Crystals of three elements: formation energy, mean nearest-neighbour distance and density

Below are 10 crystals of three elements. For each one, the table shows the formation energy, mean nearest-neighbour distance and density that come out of our SevenNet-0 calculations in SevenNet.

| crystal | structure | formation energy (eV/atom) | mean nearest-neighbour distance (Å) | density (g/cm³) |
|---|---|---|---|---|
| LiTaO3 | R-3 | -2.71 | 1.9734 | 6.8 |
| V6SiSn | Pm-3 | -0.25 | 2.3640 | 6.6 |
| LuAuSn | half-Heusler | -0.83 | 2.8832 | 11.0 |
| TaMoC2 | P-3m1 | -0.17 | 2.2430 | 11.1 |
| W3Si5Ge | Fmm2 | -0.33 | 2.6240 | 10.1 |
| LiZnAl | P4mm | -0.05 | 2.7367 | 3.2 |
| LaPtSi | I4_1md | -1.18 | 2.6959 | 9.0 |
| Zr2Cu3Ag | P3m1 | 0.20 | 2.7465 | 7.7 |
| ZrSiO4 | P-3m1 | -2.82 | 1.7602 | 2.2 |
| BaZnO2 | Cmcm | -2.04 | 2.2121 | 6.0 |

Of all these crystals, ZrSiO4 shows the lowest formation energy at -2.82 eV/atom, while Zr2Cu3Ag reaches 0.20 eV/atom, the highest formation energy here. If we compare any two crystals, the one with the larger mean nearest-neighbour distance most often has the higher formation energy as well. One exception shows up with LuAuSn and TaMoC2: LuAuSn has the larger mean nearest-neighbour distance (2.8832 Å against 2.2430 Å), and still its formation energy is lower, -0.83 eV/atom against -0.17 eV/atom.